Computed change in volume per atom and distance to the site's neighbours in a set of point defects in crystals that contain rhodium

This table holds calculated change in volume per atom and distance to the site's neighbours for 14 point defects in crystals that contain rhodium. The method was SevenNet-l3i5, and the program SevenNet.

```json
[
  {"crystal": "RhRuO4", "crystal structure": "P2_1/c", "defect": "12.5% As", "change in volume (%)": 14.0, "mean distance to neighbours (Å)": 2.19},
  {"crystal": "Li4RhH4", "crystal structure": "I4/m", "defect": "O-doped, cell of 36 atoms", "change in volume (%)": 1.8, "mean distance to neighbours (Å)": 1.86},
  {"crystal": "RhRu7", "crystal structure": "P-6m2", "defect": "14.3% Mn", "change in volume (%)": 0.9, "mean distance to neighbours (Å)": 2.74},
  {"crystal": "ThRh2Si2", "crystal structure": "I4/mmm", "defect": "Ga-doped, cell of 25 atoms", "change in volume (%)": 0.8, "mean distance to neighbours (Å)": 2.54},
  {"crystal": "RhO2", "crystal structure": "P4_2/mnm", "defect": "N-doped, cell of 24 atoms", "change in volume (%)": 0.7, "mean distance to neighbours (Å)": 1.94},
  {"crystal": "RhRu3", "crystal structure": "P-6m2", "defect": "3.7% Au, −0.5% biaxial strain in the (0001) plane", "change in volume (%)": 0.7, "mean distance to neighbours (Å)": 2.74},
  {"crystal": "CoRh", "crystal structure": "WC type", "defect": "12.5% Ni, +2% biaxial strain in the (0001) plane", "change in volume (%)": 0.2, "mean distance to neighbours (Å)": 2.63},
  {"crystal": "LaRhSi3", "crystal structure": "I4mm", "defect": "11.1% Pd", "change in volume (%)": 0.2, "mean distance to neighbours (Å)": 2.44},
  {"crystal": "LaYRh6B2", "crystal structure": "P4/mmm", "defect": "16.7% Ir", "change in volume (%)": 0.2, "mean distance to neighbours (Å)": 2.15},
  {"crystal": "Al4CuRh", "crystal structure": "I422", "defect": "Mn-doped, cell of 24 atoms", "change in volume (%)": 0.2, "mean distance to neighbours (Å)": 2.53},
  {"crystal": "Co7Rh3", "crystal structure": "P3m1", "defect": "4.76% Fe", "change in volume (%)": 0.1, "mean distance to neighbours (Å)": 2.55},
  {"crystal": "Cr3Rh", "crystal structure": "Pm-3n", "defect": "Mn-doped, cell of 32 atoms", "change in volume (%)": -0.1, "mean distance to neighbours (Å)": 2.69},
  {"crystal": "Pt3Rh", "crystal structure": "Cu3Au type", "defect": "8.33% Pd", "change in volume (%)": -0.1, "mean distance to neighbours (Å)": 2.79},
  {"crystal": "LiRhF6", "crystal structure": "R-3", "defect": "Ir-doped, cell of 32 atoms", "change in volume (%)": -0.9, "mean distance to neighbours (Å)": 1.90}
]
```

Among these crystals the distance to the site's neighbours is largest for Pt3Rh with 8.33% Pd (2.79 Å) and smallest for O-doped Li4RhH4 (1.86 Å). In this table the change in volume per atom and the distance to the site's neighbours show no clear relation.